Calculations with rev-vdW-DF2 in CP2K 2026.2 provided the minimum direct gap and volume per atom of the 10 crystals that contain indium collected in the following table. Of the quantities listed, the mean atomic mass alone is taken from the formula and not from the calculations.

| crystal | minimum direct gap (eV) | volume per atom (Å³) | mean atomic mass (u) |
|---|---|---|---|
| Sr2TaInO6 (Fm-3m) | 4.041 | 13.9 | 56.7 |
| Ba2NbInO6 (Fm-3m) | 3.579 | 14.7 | 57.8 |
| YSc2In2N5 (C2/m) | 1.481 | 12.7 | 47.8 |
| AlInP2 (R3m) | 1.342 | 23.4 | 50.9 |
| Al3InSbP3 (Pmm2) | 0.919 | 24.2 | 51.3 |
| AlGa2In3N6 (Cm) | 0.496 | 13.7 | 49.6 |
| InBN2 (R3m) | 0.333 | 10.8 | 38.4 |
| InAlSb2 (P-4m2) | 0.254 | 33.1 | 96.3 |
| InSe (P6_3/mmc) | 0.194 | 30.6 | 96.9 |
| InTe (P6_3/mmc) | 0.162 | 37.2 | 121.2 |

Among the crystals in the table, InTe has the largest volume per atom, at 37.2 Å³, and InBN2 has the smallest volume per atom, at 10.8 Å³. Crystals with a larger volume per atom generally have a higher mean atomic mass as well, although the relation is not strict. AlInP2 and Sr2TaInO6 do not follow the tendency. The volume per atom is 23.4 Å³ for AlInP2 and 13.9 Å³ for Sr2TaInO6, so larger for AlInP2, while the mean atomic mass of AlInP2 (50.9 u) is lower than that of Sr2TaInO6 (56.7 u). A further exception is found for Al3InSbP3 and Ba2NbInO6: Al3InSbP3 has the larger volume per atom of the two (24.2 Å³ against 14.7 Å³), yet its mean atomic mass of 51.3 u is lower than that of Ba2NbInO6 (57.8 u). On average, the volume per atom is 12.4 Å³ for the 3 crystals that contain nitrogen and 25.3 Å³ for the others.